Calculations with PBEsol in VASP 6.6.1 were made for 6 crystals that contain barium, and the formation energy, band gap and mean nearest-neighbour distance obtained from them are listed below.

```
crystal     structure  formation energy (eV/atom)  band gap (eV)  mean nearest-neighbour distance (Å)
BaReO3       P6_3/mmc                       −1.97            0.0                                 2.18
BaTiSe3          Amm2                       −1.44            0.0                                 2.61
Ba3Zr2SnO9     P4/mmm                       −3.07            2.7                                 2.25
Ba2HgBi2         Ibam                       −0.77            0.0                                 3.16
Ba3Ca3Hg4        Amm2                       −0.45            0.0                                 3.30
BaGeH2O4        I-42d                       −1.95            4.3                                 1.47
```

The formation energy and the mean nearest-neighbour distance went largely together: a higher formation energy usually came with a larger mean nearest-neighbour distance. One exception was BaGeH2O4: its formation energy was higher than that of Ba3Zr2SnO9 (−1.95 eV/atom against −3.07 eV/atom), yet its mean nearest-neighbour distance, 1.47 Å, was smaller than the 2.25 Å of Ba3Zr2SnO9. Of all the crystals listed, Ba3Ca3Hg4 had the largest mean nearest-neighbour distance and BaGeH2O4 the smallest.